# Crystals of three elements: longitudinal speed of sound, volume per atom and band gap

Calculations with LAK in VASP 6.6.1 gave the longitudinal speed of sound, volume per atom and band gap of 10 crystals of three elements, which are collected in the table.

| crystal | structure | longitudinal speed of sound (km/s) | volume per atom (Å³) | band gap (eV) |
|---|---|---|---|---|
| Al3Sb2As | P3m1 | 5.23 | 28.30 | 0.929 |
| Ca2TeSe | P4/mmm | 4.77 | 30.18 | 2.408 |
| BeSeO4 | I-4 | 4.78 | 12.85 | 5.132 |
| SrPbO3 | cubic perovskite | 5.38 | 15.64 | 0.000 |
| KPbCl3 | cubic perovskite | 3.29 | 36.95 | 2.861 |
| KHgCl3 | cubic perovskite | 3.47 | 30.27 | 0.248 |
| PbZrO3 | cubic perovskite | 5.94 | 14.74 | 2.868 |
| Sc3InN4 | Pm-3m | 8.59 | 12.03 | 1.076 |
| AlInAs2 | P-4m2 | 4.97 | 26.51 | 1.351 |
| TiGeO3 | cubic perovskite | 8.08 | 11.87 | 2.442 |

The longitudinal speed of sound ranges from 3.29 km/s for KPbCl3 to 8.59 km/s for Sc3InN4. As a tendency, the crystals whose volume per atom is larger show a lower longitudinal speed of sound. Against the tendency, Al3Sb2As shows a larger volume per atom than BeSeO4 (28.30 Å³ against 12.85 Å³) together with a higher longitudinal speed of sound (5.23 km/s against 4.78 km/s).